A comparison of crystals that contain indium by band gaps

For this report I calculated the band gaps of 12 crystals that contain indium with LDA, using Quantum ESPRESSO, and the results are collected in the table. The atomic positions and cell shapes come from a relaxation that I had done before with r2SCAN. I did not calculate the mean atomic mass, since it can be worked out from the chemical formula alone.

| crystal | structure | band gap (eV) | mean atomic mass (u) |
|---|---|---|---|
| InAlSb2 | R3m | 0.17 | 96 |
| AlGa4In3As8 | Pm | 0.00 | 78 |
| Cr2In | I4/mmm | 0.00 | 73 |
| LiInSe2 | P-4m2 | 1.03 | 70 |
| In2CoAg3O6 | C2/m | 0.39 | 59 |
| ScIn3N4 | P3m1 | 0.55 | 56 |
| Y5InN6 | P2/m | 0.57 | 54 |
| Ga3In2N5 | R3m | 0.19 | 51 |
| LaMgInO4 | I4mm | 1.46 | 49 |
| ScIn3O6 | Cm | 1.75 | 49 |
| YScInN3 | P3m1 | 1.06 | 48 |
| MgGaInS4 | R3m | 0.69 | 48 |

In general I found that a larger band gap goes together with a lower mean atomic mass, but not in every case. I noticed at least one case that does not fit. With 1.03 eV, the band gap of LiInSe2 is larger than the 0.19 eV of Ga3In2N5, but the mean atomic mass of LiInSe2 is higher, at 70 u against 51 u. The 3 crystals that contain oxygen have a mean band gap of 1.20 eV, while the others have a mean of 0.47 eV.